## The density of states near the Fermi level and Fermi velocity of crystals that contain platinum

We calculated the density of states near the Fermi level and Fermi velocity of 9 crystals that contain platinum with LDA, using Quantum ESPRESSO 7.5, and collect the results here. Before these calculations, all structures had been relaxed with PBEsol. The mean atomic mass is included for reference and follows from the formula, not from any calculation.

| crystal | DOS within 0.2 eV of the Fermi level (states/eV per atom) | mean atomic mass (u) | mean Fermi velocity (×10⁵ m/s) |
|---|---|---|---|
| NiPt (WC type) | 1.7 | 126.9 | 2.441 |
| CoNi2Pt (R-3m) | 1.2 | 92.8 | 3.084 |
| FePt3 (Cu3Au type) | 1.2 | 160.3 | 3.040 |
| Co2NiPt (Cmmm) | 1.1 | 92.9 | 3.199 |
| VPt3 (Cu3Au type) | 1.1 | 159.0 | 2.687 |
| AuPt (P4/mmm) | 0.8 | 196.0 | 4.962 |
| AuPt (R-3m) | 0.6 | 196.0 | 6.432 |
| Ga2Pt (antifluorite) | 0.4 | 111.5 | 10.177 |
| Cu3Pt (R-3m) | 0.3 | 96.4 | 8.665 |

In this table, Ga2Pt has the highest Fermi velocity, at 10.177 ×10⁵ m/s, and NiPt the lowest, at 2.441 ×10⁵ m/s. On the whole, a higher density of states near the Fermi level goes with a lower Fermi velocity, but not in every case. Compare CoNi2Pt and VPt3. The density of states near the Fermi level is higher for CoNi2Pt (1.2 states/eV per atom against 1.1 states/eV per atom), but the Fermi velocity of CoNi2Pt is higher (3.084 ×10⁵ m/s against 2.687 ×10⁵ m/s), contrary to the trend. Crystals that contain nickel, 3 in this table, average 2.908 ×10⁵ m/s in Fermi velocity, while the others average 5.994 ×10⁵ m/s.